The mean nearest-neighbour distance and Debye temperature reported here for 7 crystals of space group Pm-3m are calculated values. They were obtained with VASP, using BEEF-vdW.

| crystal | mean nearest-neighbour distance (Å) | elastic Debye temperature (K) |
|---|---|---|
| Ca3GeO | 2.5781 | 453.75 |
| Pt4SeS3 | 2.5771 | 217.05 |
| Y3AlO | 2.5644 | 385.74 |
| Y3InO | 2.5984 | 327.91 |
| Pt4Se3S | 2.6401 | 205.48 |
| Hf3CuN4 | 2.2481 | 501.37 |
| MgHf3N4 | 2.2516 | 584.26 |

Of the crystals listed, Pt4Se3S has the largest mean nearest-neighbour distance (2.6401 Å) and Hf3CuN4 the smallest mean nearest-neighbour distance (2.2481 Å). In general, a higher Debye temperature is accompanied by a smaller mean nearest-neighbour distance. An exception to this trend is Ca3GeO: its Debye temperature is higher than that of Pt4SeS3 (453.75 K vs 217.05 K), yet its mean nearest-neighbour distance is larger (2.5781 Å vs 2.5771 Å).